What follows are the calculated minimum direct gaps of 8 crystals that contain bismuth. The method was AM05, and the program was VASP. Before these calculations, the structures had already been relaxed with r2SCAN. No calculation was needed for the mean atomic mass. The chemical formula fixes it.

| crystal | structure | minimum direct gap (eV) | mean atomic mass (u) |
|---|---|---|---|
| Sr2NbBiO6 | Amm2 | 3.454 | 57 |
| Ca2NbBiO6 | Amm2 | 3.245 | 48 |
| Sc2AlBiO6 | R3 | 2.603 | 42 |
| TaNbBi2O8 | P2 | 2.308 | 68 |
| LiWBiO6 | Imma | 1.646 | 55 |
| Ba2NbBiO6 | Amm2 | 0.888 | 67 |
| AlFe2BiO6 | R3 | 0.511 | 44 |
| LiBiTeO6 | Imma | 0.442 | 49 |

Of all the crystals here, Sr2NbBiO6 has the largest minimum direct gap, at 3.454 eV. LiBiTeO6 has the smallest, at 0.442 eV. The minimum direct gap and the mean atomic mass do not follow each other in any obvious way.